This table holds effective hole mass and minimum direct gap for 8 crystals of space group R3m. The values come from PBE calculations in VASP 6.6.1. No calculation enters the mean atomic mass, which follows from the formula.

| crystal | hole mass (mₑ) | mean atomic mass (u) | minimum direct gap (eV) |
|---|---|---|---|
| CaMg2HgSe4 | 0.50 | 76 | 1.021 |
| ScAgPBr | 0.75 | 66 | 1.705 |
| Mg2Zn3Cd2Se7 | 0.32 | 73 | 0.849 |
| Ga3InP4 | 0.21 | 56 | 0.875 |
| MgZn3CdS5 | 0.55 | 49 | 1.581 |
| SiSn | 0.07 | 73 | 0.351 |
| AlGa3In3P7 | 0.19 | 57 | 0.690 |
| MgZn3HgSe5 | 0.19 | 82 | 0.308 |

- Minimum direct gap and effective hole mass mostly rise together here.
- Compare Ga3InP4 and Mg2Zn3Cd2Se7: the minimum direct gap is 0.875 eV against 0.849 eV, the effective hole mass 0.21 mₑ against 0.32 mₑ, so Ga3InP4 combines a larger minimum direct gap with an effective hole mass that is smaller.
- The largest minimum direct gap belongs to ScAgPBr, the smallest to MgZn3HgSe5.